The longitudinal speed of sound and lattice parameter a of crystals with the half-Heusler structure

The table below lists the longitudinal speed of sound and lattice parameter a of 9 crystals with the half-Heusler structure, calculated with MACE-MPA-0 in MACE.

```
crystal,longitudinal speed of sound (km/s),a (Å)
ScNiAs,6.12,5.8198
LiInSi,4.65,6.2541
ScNiBi,4.41,6.2624
CoNiSi,4.93,5.3927
ScNiSb,5.63,6.1095
LuPtBi,3.35,6.6413
TiOsTe,4.94,6.1461
TaPtSi,4.64,5.9577
ScNiP,6.79,5.6488
```

The table suggests that the lattice parameter a generally runs against the longitudinal speed of sound: crystals whose longitudinal speed of sound is higher mostly have a lattice parameter a that is smaller. The tendency does not hold for ScNiAs and CoNiSi. With a higher longitudinal speed of sound (6.12 km/s against 4.93 km/s), ScNiAs still has a larger lattice parameter a (5.8198 Å against 5.3927 Å). Another case of this kind is TiOsTe set beside TaPtSi: the longitudinal speed of sound of TiOsTe is higher (4.94 km/s versus 4.64 km/s), whereas its lattice parameter a is larger, 6.1461 Å against 5.9577 Å for TaPtSi.